The table below lists the basal-plane phonon-limited resistivity at 300 K, Drude plasma energy, electron–phonon coupling constant and basal-plane product of resistivity and mean free path of 8 crystals of space group P4/nmm, all calculated with PBEsol in the unnamed plane-wave code.

```
crystal  basal-plane phonon-limited resistivity at 300 K (μΩ cm)  Drude plasma energy (eV)  electron–phonon coupling λ  basal-plane product of resistivity and mean free path (×10⁻¹⁶ Ω m²)
ZrTaN                                                       17.1                      5.26                       0.455                                                                  9.5
TiVSi                                                       24.4                      3.83                       0.414                                                                  9.6
TiCuMo                                                      10.8                      4.64                       0.255                                                                  9.9
TiTaN                                                       25.3                      3.86                       0.404                                                                 12.0
TiCd                                                        21.1                      4.34                       0.394                                                                 12.5
LaRuC                                                       71.6                      3.53                       0.770                                                                 13.0
ScHfSn                                                      32.1                      3.00                       0.345                                                                 14.6
RuSiGe                                                      37.0                      3.43                       0.305                                                                 26.1
```

The basal-plane product of resistivity and mean free path runs from 9.5 ×10⁻¹⁶ Ω m² for ZrTaN up to 26.1 ×10⁻¹⁶ Ω m² for RuSiGe. Crystals with a larger basal-plane product of resistivity and mean free path mostly have a lower Drude plasma energy, though not in every case. This does not hold for TiCd and TiVSi, though: the basal-plane product of resistivity and mean free path of TiCd is larger (12.5 ×10⁻¹⁶ Ω m² compared with 9.6 ×10⁻¹⁶ Ω m²), yet its Drude plasma energy is higher than that of TiVSi (4.34 eV compared with 3.83 eV). ZrTaN and TiVSi have nearly the same basal-plane product of resistivity and mean free path (9.5 ×10⁻¹⁶ Ω m² and 9.6 ×10⁻¹⁶ Ω m²) but clearly different values of Drude plasma energy: 5.26 eV and 3.83 eV. For the 4 crystals that contain titanium, the basal-plane product of resistivity and mean free path averages 11.0 ×10⁻¹⁶ Ω m². The others average 15.8 ×10⁻¹⁶ Ω m².